The table below lists change in volume per atom and distance to the site's neighbours for 13 iron-doped crystals, all calculated with PBE in VASP.

<table>
<tr><th>crystal</th><th>crystal structure</th><th>defect</th><th>change in volume (%)</th><th>mean distance to neighbours (Å)</th></tr>
<tr><td>Al4Cu</td><td>I4/mmm</td><td>Fe-doped, cell of 25 atoms</td><td>-1.146</td><td>2.6338</td></tr>
<tr><td>Al3As2P</td><td>P3m1</td><td>Fe-doped, cell of 24 atoms</td><td>-0.512</td><td>2.4012</td></tr>
<tr><td>HfTiH4</td><td>R-3m</td><td>Fe-doped, cell of 24 atoms</td><td>-2.963</td><td>1.8357</td></tr>
<tr><td>CoNi3Si8</td><td>Pmmm</td><td>Fe-doped, cell of 24 atoms</td><td>-0.852</td><td>2.3139</td></tr>
<tr><td>MgSbF5</td><td>P2_1/c</td><td>Fe-doped, cell of 28 atoms</td><td>1.485</td><td>2.1020</td></tr>
<tr><td>BeCo</td><td>CsCl type</td><td>Fe-doped, cell of 32 atoms</td><td>1.792</td><td>2.3022</td></tr>
<tr><td>GaInP2</td><td>P3m1</td><td>Fe-doped, cell of 36 atoms</td><td>-0.517</td><td>2.3654</td></tr>
<tr><td>Al3In3As5P</td><td>P3m1</td><td>Fe-doped, cell of 36 atoms</td><td>-0.373</td><td>2.4547</td></tr>
<tr><td>ZnCdO2</td><td>P3m1</td><td>Fe-doped, cell of 36 atoms</td><td>0.321</td><td>1.9610</td></tr>
<tr><td>CaLa2RuO6</td><td>R-3</td><td>Fe-doped, cell of 40 atoms</td><td>-1.458</td><td>1.9441</td></tr>
<tr><td>TaSiC2</td><td>P6_3mc</td><td>Fe-doped, cell of 32 atoms</td><td>0.170</td><td>2.0390</td></tr>
<tr><td>Ta</td><td>bcc</td><td>Fe-doped, cell of 32 atoms</td><td>-1.355</td><td>2.7776</td></tr>
<tr><td>MgZn3Cd2O6</td><td>P3m1</td><td>Fe-doped, cell of 36 atoms</td><td>0.323</td><td>1.9603</td></tr>
</table>

In this table, distance to the site's neighbours and change in volume per atom don't show any clear relation. Fe-doped BeCo comes out with the largest change in volume per atom, 1.792 %. The smallest change in volume per atom belongs to Fe-doped HfTiH4, at -2.963 %.